Computed band gap and ionisation energy of films that contain nitrogen

Here 9 films that contain nitrogen appear with their band gap and ionisation energy, each computed with MS2 using GPAW. A relaxation with PBEsol provides the crystal structures used here.

<table>
<tr><th>crystal</th><th>crystal structure</th><th>film</th><th>band gap (eV)</th><th>ionisation energy (eV)</th></tr>
<tr><td>GaIn2N3(110)</td><td>–</td><td>11 Å, Ga at the surface</td><td>0.5</td><td>5.7</td></tr>
<tr><td>InN(110)</td><td>–</td><td>11 Å, In at the surface</td><td>0.5</td><td>5.3</td></tr>
<tr><td>BN(10-10)</td><td>wurtzite</td><td>6.6 Å</td><td>4.7</td><td>5.8</td></tr>
<tr><td>GaN(110)</td><td>zinc blende</td><td>7.9 Å</td><td>1.7</td><td>5.9</td></tr>
<tr><td>Ga2PN(11-20)</td><td>R3m</td><td>7.0 Å</td><td>1.3</td><td>5.5</td></tr>
<tr><td>In2BN3(110)</td><td>–</td><td>11 Å, B at the surface</td><td>0.3</td><td>6.1</td></tr>
<tr><td>Ga3As2N(11-20)</td><td>P3m1</td><td>5.6 Å</td><td>0.8</td><td>5.2</td></tr>
<tr><td>Al2Ga5N7(110)</td><td>–</td><td>11 Å, Al at the surface</td><td>1.9</td><td>5.6</td></tr>
<tr><td>ZnGeN2(010)</td><td>Pna2_1</td><td>9.6 Å</td><td>1.8</td><td>6.1</td></tr>
</table>

Knowing the band gap tells us little about the ionisation energy here.